# Films with (001) faces that contain silicon: calculated band gap, electron affinity and ionisation energy

The following table gives calculated values of band gap, electron affinity and ionisation energy for 9 films with (001) faces that contain silicon. The calculations were carried out in VASP 6.6.1 at the r2SCAN level. The structures used here were not relaxed in the present calculations but had previously been relaxed with PBE.

| crystal | crystal structure | film | band gap (eV) | electron affinity (eV) | ionisation energy (eV) |
|---|---|---|---|---|---|
| HfSi2O6(001) | – | 8 Å, Hf at the surface | 1.5 | 1.249 | 2.7 |
| Si(001) | Cmcm | 6.4 Å, H-capped | 1.0 | 3.712 | 4.7 |
| Si2Ge(001) | C2/c | 16.2 Å, H-capped | 0.8 | 3.726 | 4.6 |
| Si3Ge(001) | C2/m | 20.0 Å, H-capped | 1.0 | 3.763 | 4.8 |
| Si5Se2O8(001) | – | 9 Å, Se at the surface | 2.8 | 3.933 | 6.8 |
| Si5S2O8(001) | – | 9 Å, S at the surface | 3.3 | 4.056 | 7.4 |
| SiGeO4(001) | P2_1/c | 9.4 Å | 3.2 | 4.304 | 7.5 |
| SiO2(001) | P4_12_12 | 10.7 Å | 4.1 | 4.344 | 8.5 |
| PtSiS(001) | P2_13 | 11.7 Å | 0.7 | 4.941 | 5.7 |

A general tendency emerges from the data, in that a larger electron affinity is usually found in crystals with a higher ionisation energy. An exception to the trend appears when Si5S2O8(001) is compared with PtSiS(001). The ionisation energy of Si5S2O8(001), 7.4 eV, is higher than that of PtSiS(001), 5.7 eV, and still its electron affinity is smaller, 4.056 eV against 4.941 eV. The electron affinity spans a range from 1.249 eV for HfSi2O6(001) up to 4.941 eV for PtSiS(001).